**Point defects in crystals that contain germanium: maximum atomic spin moment, maximum shift of a host atom, maximum gap near the Fermi level and outward shift of the neighbours**

The table below gives the maximum atomic spin moment, maximum shift of a host atom, maximum gap near the Fermi level and outward shift of the neighbours of 11 point defects in crystals that contain germanium, which I calculated with PBEsol in the unnamed code.

\begin{tabular}{lrrrrrr}
\hline
crystal & crystal structure & defect & max. spin moment of an atom (μB) & max. shift of a host atom (Å) & max. gap near the Fermi level (eV) & mean outward shift of neighbours (Å) \\
\hline
GeO2 & P3\_221 & Ge vacancy, cell of 26 atoms & 0.837 & 0.6 & 1.660 & -0.207 \\
Zr3GeO8 & Cmmm & Zr vacancy (site 1 of 2), cell of 23 atoms & 0.836 & 0.6 & 2.516 & 0.204 \\
Si2GeN4 & P1 & Si vacancy (site 8 of 8), cell of 27 atoms & 0.597 & 0.3 & 2.442 & 0.084 \\
SiGeO4 & C2 & Si vacancy, cell of 35 atoms & 0.587 & 1.0 & 1.456 & -0.244 \\
Mg2HfGeO6 & R3 & Ge vacancy, cell of 39 atoms & 0.487 & 0.3 & 3.635 & 0.269 \\
GeC & P3m1 & Ge vacancy (site 4 of 5), cell of 29 atoms & 0.376 & 0.2 & 1.099 & 0.175 \\
YNbGe2O8 & I-4 & Nb-on-Ge antisite (site 2 of 2), cell of 24 atoms & 0.229 & 0.2 & 2.764 & 0.092 \\
Cd2SiGeO6 & R3 & Cd-on-Ge antisite, cell of 40 atoms & 0.214 & 0.3 & 1.379 & 0.206 \\
Ti2Pt2SiGe & P-4m2 & Pt-on-Ge antisite, −0.75\% biaxial strain in the (001) plane, cell of 48 atoms & 0.168 & 0.1 & 0.432 & 0.126 \\
ZnGeO3 & R-3 & Zn vacancy, cell of 39 atoms & 0.131 & 0.2 & 2.547 & 0.062 \\
MgGeN2 & Pna2\_1 & N vacancy (site 2 of 2), cell of 31 atoms & 0.079 & 0.1 & 1.554 & -0.032 \\
\hline
\end{tabular}

I see a general tendency for maximum shift of a host atom and maximum atomic spin moment to increase together. The tendency does not hold for the Cd-on-Ge antisite in Cd2SiGeO6 and the Ge vacancy in GeC. Although the Cd-on-Ge antisite in Cd2SiGeO6 has the larger maximum shift of a host atom, 0.3 Å compared with 0.2 Å, its maximum atomic spin moment of 0.214 μB is smaller than the 0.376 μB of the Ge vacancy in GeC. I find the largest value of maximum atomic spin moment for the Ge vacancy in GeO2, 0.837 μB, and the smallest for the N vacancy in MgGeN2, 0.079 μB.